Gap between filled and empty levels and defect formation energy of point defects in crystals that contain zirconium

Here we compare gap between filled and empty levels and defect formation energy for 16 point defects in crystals that contain zirconium. The values come from calculations with PBE, run in GPAW.

```
crystal      crystal structure                                               defect  gap between filled and empty levels (eV)  defect formation energy (eV)
ZrSO                    P4/nmm                         Zr vacancy, cell of 23 atoms                                      0.00                          10.0
ZrSiC2                    P3m1           Zr vacancy (site 2 of 3), cell of 35 atoms                                      0.00                           7.5
ZrCdSb2                   P3m1                         Zr vacancy, cell of 35 atoms                                      0.00                           1.8
ZrSn3S8                   R-3m                    Zr interstitial, cell of 25 atoms                                      0.00                          -4.0
ZrHfO4                    Cmmm                         Hf vacancy, cell of 23 atoms                                      0.00                          16.9
ZrSi5C6                     R3            C vacancy (site 4 of 4), cell of 23 atoms                                      0.00                           3.7
BaZrO3        cubic perovskite                         Ba vacancy, cell of 39 atoms                                      0.00                           8.2
Zr4Co4BiSb3              P-43m                  Zr-on-Co antisite, cell of 24 atoms                                      0.09                           5.7
Zr3HfO8                  P-4m2                         Hf vacancy, cell of 47 atoms                                      0.21                          16.0
ZrHf3O8                  I-42m                    Cu interstitial, cell of 25 atoms                                      0.35                           5.4
Ba3ZrSnO7                 I4mm  O vacancy (next to 1 Sn and 1 Zr), cell of 23 atoms                                      0.78                           4.5
ZrV2H2O6                     –                   H vacancy, sheet, cell of 32 atoms                                      1.03                           0.4
ZrO2                  P4_2/mnm                     N interstitial, cell of 25 atoms                                      1.21                           4.4
ZrGeSn2O8                  I-4  O vacancy (next to 2 Sn and 1 Zr), cell of 23 atoms                                      1.43                           3.2
ZrP2H2O6                     –                   H vacancy, sheet, cell of 32 atoms                                      1.63                           1.8
Zr3GeO8                  I-42m    Ge-on-Zr antisite (8-fold site), cell of 24 atoms                                      1.73                           8.2
```

Defect formation energy and gap between filled and empty levels do not follow each other in any clear way in this set. Each defect is neutral. The energies count atoms as exchanged with the pure elements.